For 11 carbon vacancies, the defect formation energy, outward shift of the neighbours and maximum shift of a host atom were calculated with PET-OMat-S in UPET, and the results are collected in the following table.

```
crystal   crystal structure                                                                                defect  defect formation energy (eV)  mean outward shift of neighbours (Å)  max. shift of a host atom (Å)
Si3Ge5C4                 Pm                                             C vacancy (site 4 of 4), cell of 23 atoms                         -0.53                                 -0.20                           1.00
WSiC2                P6_3mc                                    C vacancy (next to 3 Si and 1 W), cell of 31 atoms                          1.55                                 -0.14                           0.31
BaC2S2N2               C2/c                                                           C vacancy, cell of 27 atoms                          2.15                                 -0.08                           1.19
Nb2CS              P6_3/mmc                                                           C vacancy, cell of 31 atoms                          1.34                                 -0.01                           0.07
ScTaInC               P-6m2                                                           C vacancy, cell of 31 atoms                          2.91                                  0.03                           0.04
TiTaC2               P4/mmm                                   C vacancy (next to 4 Ta and 2 Ti), cell of 31 atoms                          0.79                                  0.08                           0.08
Y3C2I                 P-3m1                                                           C vacancy, cell of 23 atoms                          1.33                                  0.09                           0.09
HfTa3C4               Pm-3m                                   C vacancy (next to 2 Hf and 4 Ta), cell of 31 atoms                          0.62                                  0.09                           0.11
TiNbC2               P4/mmm                                   C vacancy (next to 4 Nb and 2 Ti), cell of 31 atoms                          0.35                                  0.09                           0.09
HfTiCN                  R3m                                                           C vacancy, cell of 27 atoms                          1.52                                  0.10                           0.14
SiC3                    R3m  C vacancy (next to 4 C), −0.75% biaxial strain in the (0001) plane, cell of 27 atoms                          4.42                                  0.24                           0.36
```

When the entries are compared, no systematic connection is found between the outward shift of the neighbours and the maximum shift of a host atom. Of all entries, the maximum shift of a host atom of the C vacancy in BaC2S2N2 is the largest, with 1.19 Å. The maximum shift of a host atom of the C vacancy in ScTaInC is the smallest, with 0.04 Å.

All defects are taken to be neutral. Their energies are given for atoms exchanged with the pure elements.